### Crystals of space group P4/mmm: maximum atomic spin moment and band gap on the k-point mesh

In the following table I have gathered the maximum atomic spin moment and band gap on the k-point mesh of 11 crystals of space group P4/mmm, which were obtained from r2SCAN calculations carried out in VASP. All calculations were done on structures that had previously been relaxed with PBE+U. Zero stands for any gap under 0.1 eV. It should be said that the mean atomic mass does not come from the calculations but simply from the formula of each crystal.

```
crystal,mean atomic mass (u),max. spin moment of an atom (μB),gap on the k-point mesh (eV)
Rb2CaMnF6,38,4.6,3.8
Ba2LuCr3O8,52,2.7,0.0
RbLaV2O7,40,0.0,0.5
Rb3MnCu2F9,41,4.5,0.0
KLaV2O7,36,0.0,0.5
Rb2VWO6,50,1.2,0.0
Cs2NiCuF6,50,1.8,0.0
CsKNi2F6,40,1.7,3.1
CsLaV2O7,44,0.0,0.5
BaNa2V4O12,30,0.0,2.9
RbKFeF4,37,3.7,1.3
```

Among the 5 crystals that contain vanadium, the maximum atomic spin moment averages 0.2 μB, whereas the other crystals average 3.2 μB. There is no clear link between the mean atomic mass and the maximum atomic spin moment in the data collected here.